**A table of Fermi velocity and density for crystals of space group R-3m**

This table gathers calculated values of Fermi velocity and density for 16 crystals of space group R-3m. The calculations used PBE and were run in SIESTA.

```
crystal  mean Fermi velocity (×10⁵ m/s)  density (g/cm³)
IrMo                              6.203             15.9
NiPt                              3.223             15.6
TiW3                              4.504             15.4
TaCu                              5.412             13.1
ZrWC2                             5.862             10.7
HfNbC2                            6.256             10.3
Hg2TeSe                           5.485              9.5
TiNbC2                            6.046              6.4
SrGaAg2                           6.865              6.2
AlCd                             14.642              5.8
BaAlAg2                           5.589              5.8
MgZrSb2                           5.430              5.7
AlCu                              9.477              5.4
Al2TeN                            7.813              5.0
NaVS2                             0.763              3.1
Ca2P                              3.293              1.8
```

The density is highest for IrMo (15.9 g/cm³) and lowest for Ca2P (1.8 g/cm³). We find no clear connection between the density and the Fermi velocity in this set.

On average, the density is 5.5 g/cm³ for the 4 crystals that contain aluminium and 9.5 g/cm³ for the others. With almost equal densities of 5.8 g/cm³ and 5.7 g/cm³, AlCd and MgZrSb2 still differ clearly in Fermi velocity: 14.642 ×10⁵ m/s against 5.430 ×10⁵ m/s.